**Density, formation energy and volume per atom across crystals that contain nitrogen, calculated values**

The table below lists the density, formation energy and volume per atom of 11 crystals that contain nitrogen, which I calculated with PET-MAD-S 1.6 in UPET 0.3.1. Mean atomic mass is fixed by the formula, so it is not a result of these calculations. Calculations of this kind cannot tell me whether every crystal here can be made, and some are known only on paper.

```
crystal           mean atomic mass (u)  density (g/cm³)  formation energy (eV/atom)  volume per atom (Å³)
Si4CN3 (Cmmm)                    20.80             3.85                      0.3055                  8.97
Al2GaN3 (Cm)                     27.62             4.27                     -1.3240                 10.74
Sc3AlN4 (P2_1/m)                 27.23             4.29                     -1.9837                 10.53
AlIn3P2N2 (Ima2)                 57.68             5.07                     -0.2928                 18.90
In5Sb3PN (R3m)                   98.44             5.68                     -0.0060                 28.80
ZrTi2N3 (I4/mmm)                 38.16             6.00                     -1.9305                 10.56
Zr4BN3 (Pm-3m)                   52.22             6.81                     -1.6765                 12.72
HfTi5N6 (P-6m2)                  41.82             7.07                     -1.8889                  9.83
Zr2Hf2N3 (R3m)                   83.06            10.15                     -1.6791                 13.59
Tc2N (P6_3/mmc)                  69.34            10.34                     -0.2379                 11.23
ZrHf5AlGaN2 (Cm)                110.84            11.08                     -1.0864                 16.61
```

In general, a larger volume per atom goes with a higher mean atomic mass in this set, with some exceptions. Not every crystal fits. Compared with HfTi5N6, Al2GaN3 has a larger volume per atom (10.74 Å³ versus 9.83 Å³) but a lower mean atomic mass (27.62 u versus 41.82 u). The volume per atom ranges from 8.97 Å³ for Si4CN3 to 28.80 Å³ for In5Sb3PN.